**Table of net spin moments per atom for crystals that contain chromium**

Values of net spin moments per atom for 13 crystals that contain chromium are given below. They were computed with VASP 6.6.1 using r2SCAN. All structures had been relaxed beforehand using PBE+U. Unlike the other columns, mean atomic mass does not come from the calculations but from the formula.

\begin{tabular}{lrrr}
\hline
crystal & structure & net moment per atom (μB) & mean atomic mass (u) \\
\hline
Mn6CrSbO12 & C2/m & 1.350 & 34.8 \\
Mn2CrIn3O9 & Cmcm & 0.733 & 43.4 \\
CaCr2SiO6 & C2 & 0.600 & 26.8 \\
Cr4Bi2O9F2 & C2/m & 0.588 & 47.5 \\
RbCrAsO4 & P-1 & 0.571 & 39.5 \\
YCr3HgO8 & P6\_3mc & 0.538 & 44.1 \\
CrIn2NiO6 & P2\_1/c & 0.400 & 43.6 \\
Na5Cr2Ni4O12 & P-1 & 0.391 & 28.1 \\
LiCr2IO6 & P-31m & 0.000 & 33.4 \\
Ba2SrCrO5 & I4/mcm & 0.000 & 54.9 \\
KCr4F13 & I-4 & 0.000 & 27.4 \\
CrNi2P2O9 & Iba2 & 0.000 & 26.8 \\
BaCrNiF7 & C2 & 0.000 & 38.1 \\
\hline
\end{tabular}

The values of mean atomic mass give no clear indication of net spin moment per atom here.